## Computed minimum direct gaps of crystals of three elements

For 8 crystals of three elements, the minimum direct gaps given here come from PBE+D4 calculations run in CP2K. Structures used here come from an earlier relaxation with PBE. Mean atomic masses are taken from the formulas, not from the calculations.

```
crystal           mean atomic mass (u)  minimum direct gap (eV)
Sr4As2O (I4/mmm)                 73.76                     1.32
BaMg2P2 (P-3m1)                  49.58                     1.75
Al3InN4 (P-43m)                  31.47                     2.51
AlHO2 (Pnma)                     15.00                     5.57
Al2InN3 (Cm)                     35.13                     1.83
SrMgF4 (P4/mmm)                  31.32                     5.80
AgAsO3 (C2/c)                    46.16                     0.99
Li2Se3C (C2/m)                   43.80                     0.30
```

SrMgF4 has the largest minimum direct gap in the table (5.80 eV), and Li2Se3C has the smallest minimum direct gap (0.30 eV). In general, the mean atomic mass is lower where the minimum direct gap is larger. Sr4As2O and Li2Se3C go against this tendency: Sr4As2O has the larger minimum direct gap (1.32 eV against 0.30 eV), yet its mean atomic mass is higher (73.76 u against 43.80 u).